### Point defects in crystals that contain carbon: substitution energy and density of states near the Fermi level

VASP 6.6.1 was used to calculate substitution energy and density of states near the Fermi level at the r2SCAN level for 8 point defects in crystals that contain carbon, and the table reports the values obtained.

| crystal | crystal structure | defect | substitution energy (eV) | DOS within 0.4 eV of the Fermi level (states/eV per atom) |
|---|---|---|---|---|
| Hf3Ti3C2N4 | Cm | Zr-doped, cell of 36 atoms | 0.0 | 0.29 |
| Ge2PbC3 | P3m1 | B-doped, cell of 24 atoms | 0.3 | 0.08 |
| Si9GeC4 | Cm | As-doped, cell of 28 atoms | 0.8 | 0.13 |
| NbSi3C4 | P3m1 | Ga-doped, cell of 32 atoms | 1.2 | 0.13 |
| Hf2TiCN2 | P3m1 | P-doped, cell of 24 atoms | 1.5 | 0.29 |
| Hf3CN2 | P2/m | B-doped, cell of 24 atoms | 2.3 | 0.22 |
| Nb2CS | P6_3/mmc | Te-doped, cell of 32 atoms | 2.7 | 0.43 |
| Ta2CN | Pmma | H-doped, cell of 32 atoms | 3.5 | 0.45 |

Substitution energy ranges from 0.0 eV for Zr-doped Hf3Ti3C2N4 to 3.5 eV for H-doped Ta2CN. Crystals with a higher substitution energy mostly have a higher density of states near the Fermi level as well. Ga-doped NbSi3C4 and Zr-doped Hf3Ti3C2N4 deviate from this tendency. Ga-doped NbSi3C4 has the higher substitution energy of the two (1.2 eV against 0.0 eV), yet its density of states near the Fermi level is lower than that of Zr-doped Hf3Ti3C2N4 (0.13 states/eV per atom against 0.29 states/eV per atom).

All defects are treated as neutral, with energies given for exchange of atoms with the pure elements.